Calculated minimum optical phonon frequency, elastic constant C11, maximum zone-centre phonon frequency without LO shift and density are given for 10 crystals of space group R3m that contain tin, using PET-OMat-S as implemented in UPET 0.3.1.

| crystal | min. optical phonon at Γ (cm⁻¹) | C11 (GPa) | max. phonon at Γ, no LO shift (cm⁻¹) | density (g/cm³) |
|---|---|---|---|---|
| Si2Ge2Sn | 43.4 | 118 | 373.2 | 4.30 |
| Au3Pd3Sn2 | 33.0 | 154 | 143.2 | 13.19 |
| GeSnTeS | 53.3 | 67 | 201.8 | 5.37 |
| GeSn4Te4S | 23.6 | 55 | 195.6 | 5.89 |
| Si3Ge2Sn2C3 | 56.8 | 175 | 774.0 | 4.89 |
| Ni3Cu3Sn2 | 50.9 | 215 | 210.7 | 9.22 |
| Ge2SnPb | 31.4 | 75 | 204.9 | 6.16 |
| CaSnS3 | 55.2 | 60 | 294.0 | 3.66 |
| In3Pd3Sn2 | 37.6 | 75 | 162.2 | 8.34 |
| GdYPt2Sn2 | 43.2 | 110 | 149.6 | 9.73 |

With 774.0 cm⁻¹, the maximum zone-centre phonon frequency without LO shift of Si3Ge2Sn2C3 is the highest in the set. At the other end, Au3Pd3Sn2 has 143.2 cm⁻¹. Crystals with a higher density tend to have a lower maximum zone-centre phonon frequency without LO shift. For Ni3Cu3Sn2 and GeSn4Te4S, the trend is reversed: 9.22 g/cm³ against 5.89 g/cm³ in density, but 210.7 cm⁻¹ against 195.6 cm⁻¹ in maximum zone-centre phonon frequency without LO shift, so the maximum zone-centre phonon frequency without LO shift of Ni3Cu3Sn2 is higher.